**Exercise: minimum direct gap and density for a set of crystals that contain oxygen**

The table below listed the minimum direct gap and density of 12 crystals that contain oxygen, all calculated with PBE in GPAW 26.7.0.

| crystal | structure | minimum direct gap (eV) | density (g/cm³) |
|---|---|---|---|
| TiO2 | P3_221 | 3.433 | 2.19 |
| NaNbO3 | R3m | 3.561 | 4.29 |
| KNaNb2O6 | R3m | 2.567 | 4.38 |
| RbSrLaMoO6 | F-43m | 1.906 | 5.23 |
| MgHfAl2O6 | R32 | 3.704 | 6.04 |
| SiGeSn2O8 | Pm | 1.221 | 6.05 |
| ZrHf2TiO8 | P2 | 3.001 | 6.29 |
| Zr2HfTiO8 | P-42m | 3.389 | 6.74 |
| ZrPbSeO2 | P4/mmm | 1.106 | 7.07 |
| BaSrHfSnO6 | F-43m | 3.776 | 7.13 |
| ZrTi2Pb3O9 | Cmm2 | 2.907 | 7.42 |
| BaSrHf2O6 | Fm-3m | 3.632 | 7.68 |

The density did not follow the minimum direct gap in any clear way here. Taking only the 5 crystals that contain hafnium, we obtained a mean density of 6.78 g/cm³, compared with 5.23 g/cm³ for all others. As is usual for PBE, the volumes were probably slightly too large and the densities slightly too low.